Below, 6 films that contain nitrogen with their electron affinity, ionisation energy and minimum direct gap, each value calculated at the PBEsol+D3(BJ) level in GPAW 26.7.0. Geometries come from an earlier relaxation with r2SCAN.

```json
[
  {"crystal": "Ge2SnN4(010)", "crystal structure": "P2_1/m", "film": "8.0 Å", "electron affinity (eV)": 5.54, "ionisation energy (eV)": 5.794, "minimum direct gap (eV)": 0.25},
  {"crystal": "AlGaInN3(100)", "crystal structure": "P2_1", "film": "9.8 Å", "electron affinity (eV)": 4.10, "ionisation energy (eV)": 5.436, "minimum direct gap (eV)": 1.34},
  {"crystal": "AlN(10-10)", "crystal structure": "P6_3/mmc", "film": "11.4 Å", "electron affinity (eV)": 2.79, "ionisation energy (eV)": 4.702, "minimum direct gap (eV)": 1.92},
  {"crystal": "NaNO2(010)", "crystal structure": "Imm2", "film": "10.8 Å", "electron affinity (eV)": 4.33, "ionisation energy (eV)": 6.264, "minimum direct gap (eV)": 1.99},
  {"crystal": "Ga2AsN(100)", "crystal structure": "Pmn2_1", "film": "3.6 Å", "electron affinity (eV)": 3.49, "ionisation energy (eV)": 5.537, "minimum direct gap (eV)": 2.21},
  {"crystal": "AlBN2(11-20)", "crystal structure": "P3m1", "film": "7.1 Å", "electron affinity (eV)": 2.47, "ionisation energy (eV)": 5.019, "minimum direct gap (eV)": 2.57}
]
```

Electron affinity tends to follow ionisation energy: the entries with a higher ionisation energy mostly show a larger electron affinity. NaNO2(010) goes against this: its ionisation energy is higher than that of Ge2SnN4(010) (6.264 eV against 5.794 eV), yet its electron affinity is smaller (4.33 eV against 5.54 eV).